Density of states near the Fermi level and work function of films that contain silicon

Listed below are 10 films that contain silicon with their density of states near the Fermi level and work function, each worked out in SIESTA with optB88-vdW. The structures used here come from an earlier relaxation with PBEsol.

| crystal | crystal structure | film | DOS within 0.2 eV of the Fermi level (states/eV per atom) | work function (eV) |
|---|---|---|---|---|
| BaSi(100) | Cmcm | 9.9 Å | 0.688 | 1.375 |
| LaYSi(100) | I4/mmm | 8.9 Å | 1.295 | 1.989 |
| PtIrSi2(010) | Pmc2_1 | 6.0 Å | 0.416 | 3.748 |
| Ti2Ni2SiGe(100) | Pmn2_1 | 3.7 Å | 0.884 | 4.331 |
| Si2GeC(100) | P-4m2 | 8.7 Å | 0.203 | 4.503 |
| ZrCuSiAs(100) | P4/nmm | 9.1 Å | 0.403 | 4.515 |
| TiPdSi2(010) | Pmc2_1 | 9.5 Å | 0.544 | 4.672 |
| HfTiSi2Ge2(110) | F222 | 6.5 Å | 0.471 | 4.684 |
| PdPtSiGe(100) | Pmn2_1 | 7.1 Å | 0.395 | 4.716 |
| Si5Ge3C2(100) | I-4m2 | 7.2 Å | 0.187 | 4.804 |

No crystal here goes above the density of states near the Fermi level of LaYSi(100), which is 1.295 states/eV per atom, or below that of Si5Ge3C2(100), which is 0.187 states/eV per atom. The density of states near the Fermi level and the work function mostly pull in opposite directions here: a higher density of states near the Fermi level usually comes with a smaller work function. HfTiSi2Ge2(110) goes against this: its density of states near the Fermi level is higher than that of Si2GeC(100) (0.471 states/eV per atom against 0.203 states/eV per atom), yet its work function is larger (4.684 eV against 4.503 eV). Comparing TiPdSi2(010) with PtIrSi2(010) gives a further exception. Although TiPdSi2(010) has the higher density of states near the Fermi level of the two (0.544 states/eV per atom versus 0.416 states/eV per atom), its work function is larger: 4.672 eV for TiPdSi2(010) and 3.748 eV for PtIrSi2(010).